For 17 crystals that contain silicon, the density, mean nearest-neighbour distance and formation energy were calculated with PET-OMat-S using UPET, and the results are given in the following table. The mean atomic mass given in the table was not a result of the calculations but followed from the chemical formula.

| crystal | structure | density (g/cm³) | mean atomic mass (u) | mean nearest-neighbour distance (Å) | formation energy (eV/atom) |
|---|---|---|---|---|---|
| ZrHfRu4Si4 | P4/mmm | 8.4 | 79 | 2.50 | −0.74 |
| Rh2SiGe | Pmn2_1 | 8.6 | 77 | 2.45 | −0.66 |
| Pt4Si3Ge | Pm | 12.4 | 117 | 2.44 | −0.61 |
| PdPt3Si2Ge2 | P1 | 11.6 | 112 | 2.47 | −0.55 |
| IrRuSi2 | P4/mmm | 11.0 | 87 | 2.57 | −0.44 |
| Co3PtSi2Ge2 | Pm | 8.9 | 72 | 2.34 | −0.40 |
| HfCo6Si2Ge4 | P-6m2 | 8.8 | 68 | 2.41 | −0.40 |
| CoNi3Si8 | R-3m | 4.8 | 38 | 2.32 | −0.39 |
| ZrHfMo2Si4 | Pmm2 | 7.3 | 72 | 2.58 | −0.36 |
| V2CoIrSi8 | R3m | 5.5 | 48 | 2.39 | −0.28 |
| Mo10Si3Ge3 | Fmm2 | 8.8 | 79 | 2.54 | −0.24 |
| Na2Al2SiGe | P4mm | 2.6 | 33 | 2.78 | −0.15 |
| ZrSi5C6 | P3m1 | 3.7 | 25 | 1.92 | −0.13 |
| NbSi4C5 | I-4m2 | 3.9 | 27 | 1.92 | −0.07 |
| Si5Ge11 | P3m1 | 4.3 | 59 | 2.44 | 0.03 |
| ZrSi5Ge4C2 | Cm | 4.1 | 46 | 2.14 | 0.13 |
| Ti2Si3Sn2C3 | P3m1 | 4.8 | 45 | 2.11 | 0.32 |

The highest formation energy in the table was that of Ti2Si3Sn2C3 (0.32 eV/atom), and the lowest was that of ZrHfRu4Si4 (−0.74 eV/atom). Crystals with a higher formation energy tended to have a lower density. This tendency did not hold for Ti2Si3Sn2C3 and Na2Al2SiGe. Although Ti2Si3Sn2C3 had the higher formation energy (0.32 eV/atom against −0.15 eV/atom), its density of 4.8 g/cm³ was higher than the 2.6 g/cm³ of Na2Al2SiGe.